The entries in the table are the elastic constant C33, elastic constant C12, formation energy and elastic constant C44 of 12 crystals that contain carbon, computed with PET-OMAD-S in UPET.

| crystal | structure | C33 (GPa) | C12 (GPa) | formation energy (eV/atom) | C44 (GPa) |
|---|---|---|---|---|---|
| Ta4NbC5 | I4/mmm | 636 | 278.50 | -0.6788 | 106.8 |
| Nb4C5 | I4/m | 604 | 102.51 | -0.0817 | 138.8 |
| Hf2TaC3 | I4/mmm | 593 | 203.07 | -0.9412 | 137.5 |
| HfNbC2 | I4_1/amd | 558 | 97.77 | -0.8554 | 117.1 |
| Nb2VC3 | P-3m1 | 435 | 169.49 | -0.5623 | 191.4 |
| HfTi4CN4 | R3m | 435 | 123.45 | -1.7623 | 194.3 |
| Nb2VCN2 | P3m1 | 430 | 180.19 | -0.9704 | 95.6 |
| Ta5C6 | P6_3/mcm | 413 | 121.74 | -0.2192 | 149.6 |
| Ti3Al2W3C4 | P3m1 | 334 | 116.60 | -0.5514 | 146.5 |
| Ta3WSi4C8 | I-4m2 | 325 | 114.28 | 0.2102 | 69.0 |
| TaGaGeC | R3m | 248 | 84.63 | 0.2851 | 10.4 |
| Cd3Pb3B2C2 | P-6m2 | 106 | 59.18 | 1.1897 | 22.5 |

There is a general tendency in the table for the elastic constant C12 to be lower when the formation energy is higher. Ta4NbC5 and HfTi4CN4 go against this trend. Ta4NbC5 has the higher formation energy of the two (-0.6788 eV/atom against -1.7623 eV/atom), yet its elastic constant C12, 278.50 GPa, is higher than that of HfTi4CN4, 123.45 GPa. The elastic constant C12 ranges from 59.18 GPa for Cd3Pb3B2C2 to 278.50 GPa for Ta4NbC5.